The following data cover 12 crystals that contain copper. Their density of states near the Fermi level and density were calculated with r2SCAN, using the unnamed plane-wave code.

```
crystal      structure  DOS within 0.2 eV of the Fermi level (states/eV per atom)  density (g/cm³)
Cu3Pt       Cu3Au type                                                        0.4            12.80
CuRu           WC type                                                        1.2            10.68
Cu2AgRu         P4/mmm                                                        0.5            10.34
Cu2RuMo         P4/mmm                                                        0.7            10.26
ThCu2Ge2        P4/nmm                                                        0.3             9.53
NiCu3         P6_3/mmc                                                        0.5             9.29
LaCuAuGe2        I-4m2                                                        0.3             9.26
Al2CuPt           P3m1                                                        0.3             8.99
TiAlCuRh         F-43m                                                        0.7             7.25
Al6Ni2CuPt        P3m1                                                        0.2             6.18
BeCu3Te4         P-43m                                                        0.6             6.07
Ba2CuTe3           P-6                                                        1.0             4.11
```

At 12.80 g/cm³, the density of Cu3Pt is the highest in the table. The density of Ba2CuTe3, at 4.11 g/cm³, is the lowest. There is no evident connection here between density and density of states near the Fermi level. Averaged over the 3 crystals that contain ruthenium, the density is 10.43 g/cm³. For the others the mean is 8.16 g/cm³.